**Fermi velocity and density of states near the Fermi level of crystals of four elements**

For 10 crystals of four elements, the table gives Fermi velocity and density of states near the Fermi level as calculated with rSCAN in GPAW. The crystal structures come from an earlier relaxation with PBE. The mean atomic mass needs no calculation beyond the formula.

| crystal | structure | mean Fermi velocity (×10⁵ m/s) | DOS within 0.2 eV of the Fermi level (states/eV per atom) | mean atomic mass (u) |
|---|---|---|---|---|
| TiTaAlRu | P4mm | 2.538 | 1.1 | 89.22 |
| TiTaCuRu | P4mm | 2.814 | 0.5 | 98.36 |
| ZrNbCN | P4/mmm | 8.112 | 0.4 | 52.54 |
| TiTaCoRu | P4mm | 3.559 | 0.5 | 97.20 |
| AlInBiP | P3m1 | 3.378 | 0.2 | 95.44 |
| GaBSbP | Pmm2 | 7.202 | 0.4 | 58.32 |
| FeNiPtRe | Pmmm | 2.879 | 1.0 | 123.96 |
| MgCuAsBr | P4/mmm | 4.464 | 0.6 | 60.67 |
| MgCuBiBr | P4/mmm | 4.966 | 0.5 | 94.18 |
| GaInAsN | Pmm2 | 4.856 | 0.2 | 68.37 |

In most cases, the crystals with the higher mean atomic mass have the lower Fermi velocity. Compare TiTaCoRu with TiTaAlRu: mean atomic mass 97.20 u against 89.22 u, Fermi velocity 3.559 ×10⁵ m/s against 2.538 ×10⁵ m/s. The mean atomic mass of TiTaCoRu is higher, and still its Fermi velocity is higher. The calculations do not settle whether these crystals can be made, and some of them have never existed outside paper.